# Calculated values: lattice parameter c, lattice parameter b and band gap of crystals of space group Pmm2 that contain oxygen

The following table gives calculated lattice parameter c, lattice parameter b and band gap for 9 crystals of space group Pmm2 that contain oxygen. The calculations used LDA as implemented in Quantum ESPRESSO 7.5.

| crystal | c (Å) | b (Å) | band gap (eV) |
|---|---|---|---|
| BaZr2PbO6 | 4.1644 | 8.2503 | 3.4 |
| Zr3TiO8 | 5.1082 | 7.0188 | 2.7 |
| BaSrHfTiO6 | 4.0661 | 5.6362 | 2.5 |
| ScNbPb2O6 | 4.1585 | 7.9959 | 2.3 |
| ZrTiPb2O6 | 4.2055 | 7.8744 | 2.2 |
| ZrHfPb2O6 | 4.1841 | 8.1514 | 2.1 |
| Ta2O5 | 6.1207 | 7.1979 | 2.1 |
| LaNbPb2O6 | 5.3255 | 7.8714 | 1.7 |
| NbAlPb2O6 | 3.9372 | 7.7340 | 1.4 |

BaZr2PbO6 shows the largest band gap in the table (3.4 eV), while NbAlPb2O6 shows the smallest band gap (1.4 eV). In these crystals, the lattice parameter c and the band gap do not appear to be related in any clear way. BaZr2PbO6 and ZrHfPb2O6 have nearly the same lattice parameter c (4.1644 Å and 4.1841 Å) but clearly different values of the band gap, at 3.4 eV and 2.1 eV.

The band gaps from LDA are, as a rule, lower than measured band gaps.